Table 1 gives calculated values of minimum direct gaps for 10 crystals of space group Cmcm. The calculations used LDA and were run in VASP. The atomic positions and cell shapes had been optimised with r2SCAN in advance. Mean atomic masses are fixed by the composition. They do not depend on the calculations.

```
crystal	mean atomic mass (u)	minimum direct gap (eV)
InI	120.9	1.2
Y2HfO5	54.5	4.2
BaSO4	38.9	5.5
NaMgF3	20.9	6.6
MgSO4	20.1	5.7
BiPO4	50.7	4.0
SrO2	39.9	2.7
CdSO4	34.7	3.5
CsAgCl2	77.9	2.4
CaSO4	22.7	6.4
```

Across the table, the minimum direct gap is largest for NaMgF3 and smallest for InI. The two values are 6.6 eV and 1.2 eV. Where the minimum direct gap is larger, the mean atomic mass is usually lower. Y2HfO5 runs against this tendency when compared with SrO2. Its minimum direct gap is larger, with 4.2 eV as opposed to 2.7 eV. Its mean atomic mass, however, is higher, with 54.5 u as opposed to 39.9 u. The 4 crystals that contain sulfur have a mean minimum direct gap of 5.3 eV. The remaining crystals average 3.5 eV.